Calculated maximum gap near the Fermi level and maximum atomic spin moment of point defects in crystals that contain magnesium

For 8 point defects in crystals that contain magnesium, the maximum gap near the Fermi level and maximum atomic spin moment were calculated with B3LYP, using VASP 6.6.1, and the results are collected in the table. Structural relaxation was not part of these runs. It had been done before, with r2SCAN.

| crystal | crystal structure | defect | max. gap near the Fermi level (eV) | max. spin moment of an atom (μB) |
|---|---|---|---|---|
| MgCr2O4 | spinel | 25% Mn | 2.408 | 3.7 |
| MgSe | zinc blende | Ag-doped, cell of 54 atoms | 2.727 | 0.2 |
| Mg3ZnO4 | Cmmm | Mg vacancy (site 1 of 2), cell of 31 atoms | 4.135 | 0.3 |
| Mg4HfTiO8 | P222_1 | Mg vacancy (site 2 of 3), cell of 27 atoms | 3.007 | 0.5 |
| Mg4SiSnO8 | F-43m | Mg vacancy, cell of 27 atoms | 2.894 | 0.5 |
| MgTe | wurtzite | In-doped, cell of 36 atoms | 1.661 | 0.2 |
| KMgF3 | cubic perovskite | F vacancy, cell of 39 atoms | 6.407 | 0.0 |
| Mg2SeS | P-4m2 | P-doped, cell of 32 atoms | 2.789 | 0.3 |

Of all crystals in the table, the F vacancy in KMgF3 has the largest maximum gap near the Fermi level, at 6.407 eV, and In-doped MgTe the smallest, at 1.661 eV. Between the maximum atomic spin moment and the maximum gap near the Fermi level, no consistent trend can be seen here.